## Crystals that contain zinc: mean nearest-neighbour distance and band gap

Values: mean nearest-neighbour distance and band gap of 8 crystals that contain zinc, obtained from PBEsol calculations run in CP2K. The mean atomic mass follows directly from the formula.

| crystal | mean nearest-neighbour distance (Å) | mean atomic mass (u) | band gap (eV) |
|---|---|---|---|
| Mg5ZnO6 (P-3m1) | 2.1126 | 24 | 3.32 |
| Zn2PHS5 (P-1) | 1.9657 | 36 | 2.09 |
| ZnCl2 (Pnnm) | 2.3912 | 45 | 3.10 |
| Ba2ZnMoO6 (Fm-3m) | 2.1421 | 53 | 2.21 |
| ZnIn2S4 (Aem2) | 2.3974 | 60 | 1.31 |
| ScZnSb (half-Heusler) | 2.7846 | 77 | 0.00 |
| Sc2ZnPb (P4/mmm) | 2.9640 | 91 | 0.00 |
| ZnSnSb2 (I-42d) | 2.7068 | 107 | 0.00 |

Of all entries, Sc2ZnPb has the largest mean nearest-neighbour distance, at 2.9640 Å, while Zn2PHS5 has the smallest, at 1.9657 Å. Crystals with a higher mean atomic mass mostly have a larger mean nearest-neighbour distance as well. The trend fails for Zn2PHS5 against Mg5ZnO6. With the higher mean atomic mass (36 u against 24 u), Zn2PHS5 has the smaller mean nearest-neighbour distance (1.9657 Å against 2.1126 Å).

Band gaps calculated with PBEsol usually fall below the measured ones.